### Comparing surface energy and mean nearest-neighbour distance across films with (010) faces

Here we have calculated the surface energy and mean nearest-neighbour distance for 18 films with (010) faces, using MACE-MPA-0 as the method and MACE 0.3.16 as the program, and collected the results in a table.

| crystal | crystal structure | film | surface energy (J/m²) | mean nearest-neighbour distance (Å) |
|---|---|---|---|---|
| ZrTaC2(010) | C2/m | 8.0 Å | 3.002 | 2.19 |
| NbW2Mo3(010) | Amm2 | 4.5 Å | 2.729 | 2.65 |
| Ta3CN2(010) | Amm2 | 4.6 Å | 2.675 | 2.03 |
| FeCoNi(010) | Imm2 | 7.0 Å | 2.462 | 2.44 |
| Sc5GaN6(010) | C2/m | 14.1 Å | 2.424 | 2.15 |
| FeCo(010) | Cmmm | 8.1 Å | 2.346 | 2.43 |
| CoWP(010) | Pnma | 3.8 Å | 2.233 | 2.31 |
| CrP(010) | Pnma | 4.5 Å | 1.906 | 2.29 |
| NbWSi4(010) | P2_1/m | 6.9 Å | 1.838 | 2.57 |
| Ti2N2O(010) | Cmc2_1 | 6.1 Å | 1.235 | 1.83 |
| Y2HfGeO7(010) | Cm | 9.3 Å | 1.189 | 1.92 |
| FeAsS(010) | P2_1/c | 8.4 Å | 1.067 | 2.20 |
| Mg4ZnO5(010) | Immm | 6.3 Å | 0.777 | 2.12 |
| Ta2O5(010) | Pmmn | 13.1 Å | 0.694 | 1.94 |
| Y2O3(010) | Pccn | 18.2 Å | 0.510 | 2.19 |
| Ga3Sb2As(010) | Imm2 | 12.9 Å | 0.410 | 2.55 |
| In3Sb2As(010) | Imm2 | 13.8 Å | 0.383 | 2.74 |
| PdSe2(010) | Pa-3 | 9.4 Å | 0.192 | 2.46 |

Of all the crystals listed, In3Sb2As(010) has the largest mean nearest-neighbour distance (2.74 Å) and Ti2N2O(010) the smallest (1.83 Å). For these crystals, the mean nearest-neighbour distance varies without any clear link to the surface energy.